# Crystals that contain tantalum and their calculated maximum zone-centre phonon frequency without LO shift, longitudinal speed of sound, shear modulus and elastic constant C44

The table lists the maximum zone-centre phonon frequency without LO shift, longitudinal speed of sound, shear modulus and elastic constant C44 of 9 crystals that contain tantalum, all calculated with PET-OMat-S in UPET.

| crystal | structure | max. phonon at Γ, no LO shift (cm⁻¹) | longitudinal speed of sound (km/s) | shear modulus (GPa) | C44 (GPa) |
|---|---|---|---|---|---|
| Ta3Mo5 | Im-3m | 238 | 5.1 | 77.1 | 62 |
| Ta8Co | I4/mmm | 167 | 4.0 | 48.9 | 46 |
| ZrHfTaN3 | P-3m1 | 535 | 6.0 | 114.8 | 169 |
| TaAlGa2 | I-4m2 | 283 | 5.1 | 79.4 | 75 |
| TaMoN | P3m1 | 476 | 5.3 | 77.7 | 61 |
| TiTa2CrN4 | P3m1 | 602 | 5.6 | 48.6 | 47 |
| TaMo3N4 | P-3m1 | 590 | 7.7 | 204.8 | 220 |
| Ta2NbCo9 | P-3m1 | 258 | 5.7 | 116.7 | 102 |
| Ta6AlNi | Pm-3 | 302 | 4.4 | 81.0 | 58 |

The longitudinal speed of sound spans from Ta8Co, at 4.0 km/s, to TaMo3N4, at 7.7 km/s. Sort by longitudinal speed of sound and the elastic constant C44 mostly climbs along, though a few crystals step out of line.

The trend fails for TiTa2CrN4 and Ta3Mo5. TiTa2CrN4 leads in longitudinal speed of sound, 5.6 km/s to 5.1 km/s, and yet its elastic constant C44 of 47 GPa is lower than the 62 GPa of Ta3Mo5. The mean longitudinal speed of sound is 6.2 km/s for the 4 crystals that contain nitrogen and 4.9 km/s for all the others.